# Computed minimum optical phonon frequency, transverse speed of sound and elastic constant C44 for crystals that contain barium

The table collects the calculated minimum optical phonon frequency, transverse speed of sound and elastic constant C44 of 7 crystals that contain barium, obtained with SevenNet-l3i5+D3(BJ) as implemented in SevenNet 0.13.0.

| crystal | structure | min. optical phonon at Γ (cm⁻¹) | transverse speed of sound (km/s) | C44 (GPa) |
|---|---|---|---|---|
| Ba2ZrPbO6 | P4/mmm | 68.81 | 3.28 | 66.99 |
| Ba2HfTiSe6 | Fm-3m | −59.42 | 2.02 | 16.96 |
| Ba2Hf7S16 | R-3 | 53.23 | 2.31 | 33.01 |
| BaSrSO | R3m | 83.14 | 2.55 | 40.66 |
| Ba2ZrSnO6 | P4/mmm | 83.24 | 3.78 | 85.82 |
| Ba2SnPbO6 | Fm-3m | −100.66 | 3.19 | 70.71 |
| BaCaHf2O6 | P4/mmm | −121.44 | 3.49 | 65.01 |

A broad positive relation between transverse speed of sound and elastic constant C44 is seen: the crystals with a higher transverse speed of sound mostly show a higher elastic constant C44. One deviation is seen for BaCaHf2O6 compared with Ba2SnPbO6: the transverse speed of sound is higher for BaCaHf2O6 (3.49 km/s) than for Ba2SnPbO6 (3.19 km/s), whereas the elastic constant C44 of BaCaHf2O6 (65.01 GPa) is lower than that of Ba2SnPbO6 (70.71 GPa). When the table is divided into the 3 crystals that contain hafnium and the others, mean elastic constants C44 of 38.33 GPa and 66.04 GPa are found, respectively. The elastic constant C44 is highest for Ba2ZrSnO6 (85.82 GPa) and lowest for Ba2HfTiSe6 (16.96 GPa).

Imaginary frequencies are given as negative values in the table. Their presence shows that the structure is unstable in this form.